For 13 crystals of space group R-3m, the volume per atom and Debye temperature were calculated with CHGNet 0.3.0, using the chgnet package. The results are given in the table below. The mean atomic mass is taken from the formula of each crystal and was not calculated.

| crystal | mean atomic mass (u) | volume per atom (Å³) | elastic Debye temperature (K) |
|---|---|---|---|
| NiCu5O8 | 36.03 | 10.2 | 341 |
| HfGeO4 | 52.52 | 10.2 | 406 |
| TiTaO4 | 48.80 | 10.0 | 489 |
| Mn3Co2O5 | 36.27 | 10.7 | 360 |
| Co3CuPd4O8 | 49.63 | 10.9 | 285 |
| Y2C | 63.27 | 23.7 | 178 |
| TiCuO2 | 35.85 | 11.6 | 332 |
| Ni3Cu2SbO8 | 39.49 | 10.9 | 265 |
| GaP | 50.35 | 21.0 | 248 |
| Pt | 195.08 | 15.7 | 148 |
| CdNiO2 | 50.78 | 11.5 | 255 |
| CoCu3Pd4O8 | 50.20 | 11.4 | 280 |
| Li4Co3RuO8 | 27.10 | 8.6 | 455 |

In most cases, a higher Debye temperature goes together with a smaller volume per atom. One exception: TiCuO2 has a higher Debye temperature than Ni3Cu2SbO8 (332 K against 265 K), while the volume per atom of TiCuO2 is larger (11.6 Å³ against 10.9 Å³). Taking the 10 crystals that contain oxygen as one group, their mean Debye temperature is 347 K. The remaining crystals have a mean of 191 K.